## Volume per atom, density and band gap calculated for crystals of space group P-4m2

Calculated values of the volume per atom, density and band gap are reported for 17 crystals of space group P-4m2. Quantum ESPRESSO 7.5 was used throughout, with PBE+D3(BJ) as the method. Unlike the other columns, the mean atomic mass is determined by the composition alone and was not calculated.

| crystal | volume per atom (Å³) | density (g/cm³) | mean atomic mass (u) | band gap (eV) |
|---|---|---|---|---|
| Al2CO | 11.13 | 3.1 | 20.49 | 1.0 |
| CuAgCl2 | 19.37 | 5.2 | 60.58 | 0.5 |
| In2PN | 20.10 | 5.7 | 68.66 | 0.0 |
| GaAlP2 | 20.20 | 3.3 | 39.66 | 1.6 |
| Ga2AsP | 21.46 | 4.7 | 61.34 | 1.1 |
| LiCuBr2 | 21.77 | 4.4 | 57.57 | 1.8 |
| Mg2SeS | 23.97 | 2.8 | 39.91 | 2.9 |
| InCuTe2 | 26.66 | 6.8 | 108.39 | 0.0 |
| HgIF | 26.73 | 7.2 | 115.50 | 0.6 |
| Cd2SeS | 26.86 | 5.2 | 83.96 | 0.8 |
| MgHgCl4 | 27.07 | 3.7 | 61.12 | 2.4 |
| CdCl2 | 28.70 | 3.5 | 61.10 | 2.9 |
| Cd2TeS | 29.71 | 5.4 | 96.12 | 0.5 |
| In2SbAs | 31.51 | 5.6 | 106.58 | 0.0 |
| InAlSb2 | 31.77 | 5.0 | 96.33 | 0.5 |
| CdBr2 | 33.26 | 4.5 | 90.74 | 2.4 |
| HgCdTe2 | 35.08 | 6.7 | 142.05 | 0.0 |

Crystals with a larger volume per atom tend to have a higher mean atomic mass as well. An exception is found for CdBr2 and HgIF. The volume per atom of CdBr2 is larger (33.26 Å³ against 26.73 Å³), yet its mean atomic mass is lower (90.74 u against 115.50 u). Among the crystals considered, HgCdTe2 has the largest volume per atom, at 35.08 Å³, while the smallest volume per atom, 11.13 Å³, is obtained for Al2CO.